This table covers 7 crystals of space group I4/mmm. Their volume per atom, band gap on the k-point mesh, maximum atomic spin moment and formation energy were calculated in VASP at the PBE+U level. Zero stands for any gap under 0.1 eV.

| crystal | volume per atom (Å³) | gap on the k-point mesh (eV) | max. spin moment of an atom (μB) | formation energy (eV/atom) |
|---|---|---|---|---|
| Lu4Mn3O10 | 11.9 | 0.00 | 4.1 | -2.81 |
| Sr2Cr2CoO6 | 12.9 | 0.00 | 3.5 | -2.11 |
| Sr5Mn2SbO10 | 14.5 | 0.00 | 3.6 | -2.59 |
| Fe3PF12 | 15.3 | 0.97 | 4.4 | -2.67 |
| Cs3CoF6 | 21.8 | 2.09 | 3.3 | -2.74 |
| Rb3CoF6 | 19.3 | 2.16 | 3.3 | -2.74 |
| K3CoF6 | 17.4 | 2.20 | 3.3 | -2.75 |

Down the group, the band gap on the k-point mesh falls at every step: K3CoF6 2.20 eV, Rb3CoF6 2.16 eV, Cs3CoF6 2.09 eV. Looking across the table, volume per atom and band gap on the k-point mesh mostly move together, a larger volume per atom usually meaning a larger band gap on the k-point mesh. Compare Cs3CoF6 and K3CoF6: Cs3CoF6 has the larger volume per atom, 21.8 Å³ against 17.4 Å³, yet its band gap on the k-point mesh of 2.09 eV is smaller than the 2.20 eV found for K3CoF6. Mean band gap on the k-point mesh: 0.00 eV for the 3 crystals that contain oxygen, 1.85 eV for the others.